Elk was used with PBE for all entries. The table holds effective hole mass and band gap. It covers 15 crystals that contain phosphorus. A separate method was used for the structures. They were relaxed with PBEsol first.

| crystal | structure | hole mass (mₑ) | band gap (eV) |
|---|---|---|---|
| AlInP2 | P-4m2 | 0.26 | 1.633 |
| Al3As2P | P3m1 | 0.28 | 1.385 |
| Ca3PF3 | Pm-3m | 0.48 | 2.251 |
| Al3AsP2 | P3m1 | 0.32 | 1.347 |
| AlP | zinc blende | 0.35 | 1.590 |
| Sr3PCl3 | Pm-3m | 0.41 | 1.567 |
| Li3P | Fm-3m | 0.42 | 1.528 |
| Mg3P2 | P-3m1 | 0.30 | 1.198 |
| GaP | zinc blende | 0.21 | 1.581 |
| Li3P | P6_3/mmc | 0.66 | 0.678 |
| Al4As3P | P-43m | 0.26 | 1.352 |
| Ca3PH3 | Pm-3m | 1.57 | 2.361 |
| Al2AsP | R3m | 0.29 | 1.379 |
| Al3AsP2 | I-4m2 | 0.31 | 1.488 |
| BP | zinc blende | 0.28 | 1.228 |

Sort the crystals by effective hole mass. The band gap then shows no clear order.